# Computed density of states near the Fermi level and mean nearest-neighbour distance of crystals that contain aluminium

Listed: 7 crystals that contain aluminium, with their density of states near the Fermi level and mean nearest-neighbour distance from r2SCAN calculations in the unnamed plane-wave code.

```
crystal            DOS within 0.2 eV of the Fermi level (states/eV per atom)  mean nearest-neighbour distance (Å)
Al2CuPt3 (P4/mmm)                                                        0.3                                2.612
AlPd (CsCl type)                                                         0.3                                2.643
Mg2AlTl (F-43m)                                                          0.4                                3.073
TaAl2 (Cmmm)                                                             0.4                                2.721
Al3CoRu2 (Cmmm)                                                          0.7                                2.518
TiAl2 (Cmcm)                                                             0.7                                2.732
Ti2Al5Ru (P4/mmm)                                                        0.8                                2.717
```

Mean nearest-neighbour distance and density of states near the Fermi level appear unrelated in these data. Mean nearest-neighbour distance: maximum 3.073 Å (Mg2AlTl), minimum 2.518 Å (Al3CoRu2).